# Crystals of space group P4/nmm that contain fluorine compared by Poisson's ratio, formation energy, lattice parameter c and elastic constant C44

Below are 6 crystals of space group P4/nmm that contain fluorine. Their Poisson's ratio, formation energy, lattice parameter c and elastic constant C44 were calculated using LDA as implemented in GPAW.

| crystal | Poisson's ratio | formation energy (eV/atom) | c (Å) | C44 (GPa) |
|---|---|---|---|---|
| CaZnSbF | 0.41 | -1.824 | 8.948 | 2.39 |
| PbClF | 0.34 | -1.978 | 7.060 | 22.81 |
| CaAgTeF | 0.31 | -1.979 | 9.340 | 33.39 |
| CaClF | 0.28 | -3.472 | 6.630 | 41.10 |
| BaClF | 0.32 | -3.515 | 7.061 | 21.68 |
| SrClF | 0.29 | -3.534 | 6.803 | 31.81 |

Crystals with a higher Poisson's ratio tend to have a higher formation energy as well. Not every pair fits. BaClF has a Poisson's ratio of 0.32 and CaAgTeF one of 0.31, yet the formation energy of BaClF (-3.515 eV/atom) is lower than that of CaAgTeF (-1.979 eV/atom). The highest formation energy belongs to CaZnSbF (-1.824 eV/atom), the lowest formation energy to SrClF (-3.534 eV/atom).